Table of maximum shift of a host atom and outward shift of the neighbours for point defects in crystals that contain carbon

For 9 point defects in crystals that contain carbon, the maximum shift of a host atom and outward shift of the neighbours were calculated with PET-OMat-S, using UPET 0.3.1, and are collected in the following table.

<table>
<tr><th>crystal</th><th>crystal structure</th><th>defect</th><th>max. shift of a host atom (Å)</th><th>mean outward shift of neighbours (Å)</th></tr>
<tr><td>Hf2CN</td><td>R-3m</td><td>C-on-N antisite, cell of 28 atoms</td><td>0.02</td><td>-0.01</td></tr>
<tr><td>Hf2Ti4C3N3</td><td>Cm</td><td>Ti-on-Hf antisite (next to 4 C and 2 N), cell of 24 atoms</td><td>0.05</td><td>-0.04</td></tr>
<tr><td>SiC</td><td>zinc blende</td><td>C vacancy, cell of 53 atoms</td><td>0.07</td><td>0.07</td></tr>
<tr><td>Zr2CS</td><td>P6_3/mmc</td><td>Zr vacancy, cell of 31 atoms</td><td>0.11</td><td>0.11</td></tr>
<tr><td>Hf3TiC4</td><td>Pmmm</td><td>Ti vacancy, cell of 31 atoms</td><td>0.19</td><td>0.14</td></tr>
<tr><td>Si8GeC7</td><td>Cm</td><td>C vacancy (site 1 of 7), cell of 31 atoms</td><td>0.20</td><td>-0.03</td></tr>
<tr><td>Si4GeC3</td><td>P-43m</td><td>C-on-Ge antisite, cell of 32 atoms</td><td>0.28</td><td>-0.28</td></tr>
<tr><td>Si5SnC6</td><td>Cm</td><td>Si vacancy (site 3 of 5), cell of 23 atoms</td><td>0.84</td><td>0.43</td></tr>
<tr><td>Si5Ge2C3</td><td>Cm</td><td>Si vacancy (site 5 of 5), cell of 29 atoms</td><td>1.81</td><td>0.04</td></tr>
</table>

Of all crystals listed, the Si vacancy in Si5SnC6 has the largest outward shift of the neighbours, at 0.43 Å, and the C-on-Ge antisite in Si4GeC3 the smallest, at -0.28 Å. No clear relation between the maximum shift of a host atom and the outward shift of the neighbours can be seen in this table. The 3 crystals that contain germanium have a mean outward shift of the neighbours of -0.09 Å, and the others one of 0.12 Å.